## Calculated minimum direct gaps of crystals of space group Cm

Calculations with LDA in GPAW were carried out for 18 crystals of space group Cm. The resulting minimum direct gaps are summarized in the table. Prior to these calculations, the structures were relaxed with PBEsol. The mean atomic mass listed in the table is obtained from the formula alone, not from the calculations.

| crystal | mean atomic mass (u) | minimum direct gap (eV) |
|---|---|---|
| CdSnO3 | 55.82 | 0.1 |
| ScGaIn2N4 | 50.04 | 1.0 |
| GaAl3As4 | 56.29 | 1.2 |
| Zn6TeSe3S2 | 68.41 | 1.0 |
| ZnCd5TeSe5 | 95.82 | 0.3 |
| AlGaIn2Se6 | 80.02 | 0.7 |
| Ga4SbP3 | 61.70 | 0.2 |
| Zn3Sn2Te4Se | 102.29 | 0.5 |
| ScGa4InN6 | 43.56 | 1.7 |
| Tl3AsSe2S | 125.44 | 0.3 |
| AlGa3O6 | 33.21 | 2.7 |
| Na2MgSnSe3S | 57.25 | 1.0 |
| Ba2SrTi3O9 | 43.32 | 2.3 |
| AlGaO3 | 28.94 | 3.3 |
| AlGaIn2S6 | 51.87 | 1.4 |
| InAlN2 | 42.45 | 1.2 |
| YSc3B2N6 | 27.45 | 2.2 |
| AlGaIn2O6 | 42.23 | 1.5 |

Across the table, a higher mean atomic mass mostly coincides with a smaller minimum direct gap. One deviation is seen for AlGaIn2Se6 compared with CdSnO3: the mean atomic mass is higher for AlGaIn2Se6 (80.02 u) than for CdSnO3 (55.82 u), whereas the minimum direct gap of AlGaIn2Se6 (0.7 eV) is larger than that of CdSnO3 (0.1 eV). Zn3Sn2Te4Se and Ga4SbP3 likewise run counter to the trend, since for Zn3Sn2Te4Se a higher mean atomic mass (102.29 u versus 61.70 u) is accompanied by a larger minimum direct gap (0.5 eV versus 0.2 eV). Values of the minimum direct gap range from 0.1 eV for CdSnO3 to 3.3 eV for AlGaO3.